Calculated elastic constant C13 and Fermi velocity of crystals of two elements

For 9 crystals of two elements, the table shows elastic constant C13 and Fermi velocity. These are results of PBEsol calculations run in the unnamed code.

| crystal | C13 (GPa) | mean Fermi velocity (×10⁵ m/s) |
|---|---|---|
| RbN2 (I4/mmm) | 1.0 | 3.445 |
| TaN (NiAs type) | 189.9 | 4.414 |
| TaRu (P4/mmm) | 217.6 | 4.968 |
| RuW (P4/mmm) | 256.7 | 6.090 |
| NbIr (P4/mmm) | 205.9 | 6.226 |
| IrRu (P4/mmm) | 242.2 | 6.979 |
| LiCu2 (CdI2 type) | 33.4 | 9.366 |
| Al2Pt (I4/mmm) | 91.7 | 9.625 |
| AuPb (NiAs type) | 58.9 | 11.849 |

The lowest elastic constant C13 is that of RbN2, 1.0 GPa. The highest is that of RuW, 256.7 GPa. The elastic constant C13 and the Fermi velocity show no obvious connection here. The 3 crystals that contain ruthenium have a mean elastic constant C13 of 238.8 GPa. The others average 96.8 GPa.